**Volume per atom and density of states near the Fermi level of crystals of space group R3**

The volume per atom and density of states near the Fermi level of 15 crystals of space group R3 were calculated with PBEsol. The program was GPAW. The results are in the table.

| crystal | volume per atom (Å³) | DOS within 0.2 eV of the Fermi level (states/eV per atom) |
|---|---|---|
| In4AgAu3 | 20.6 | 0.277 |
| Zr3Nb3SnSb | 19.6 | 1.363 |
| Ti3Nb3SnSb | 17.6 | 1.408 |
| Fe3RuSn4 | 16.0 | 0.954 |
| Si7C | 15.6 | 0.144 |
| Al4NiAg3 | 15.1 | 0.272 |
| IrRu3Ge4 | 14.3 | 0.699 |
| Ni3PtGe4 | 13.5 | 0.399 |
| VCr3Si4 | 12.1 | 0.920 |
| Ni3PtSi4 | 12.1 | 0.383 |
| Ni4Si3Ge | 11.6 | 0.340 |
| Co3PtSi4 | 11.5 | 0.432 |
| Co3PdSi4 | 11.4 | 0.425 |
| Co3NiSi4 | 10.7 | 0.394 |
| Ti3AlO6 | 9.9 | 0.587 |

The density of states near the Fermi level ranges from 0.144 states/eV per atom for Si7C to 1.408 states/eV per atom for Ti3Nb3SnSb. Compare the density of states near the Fermi level with the volume per atom. No clear pattern appears. The series Co3NiSi4 0.394 states/eV per atom, Co3PdSi4 0.425 states/eV per atom, Co3PtSi4 0.432 states/eV per atom changes one element down a group. The density of states near the Fermi level increases at each step.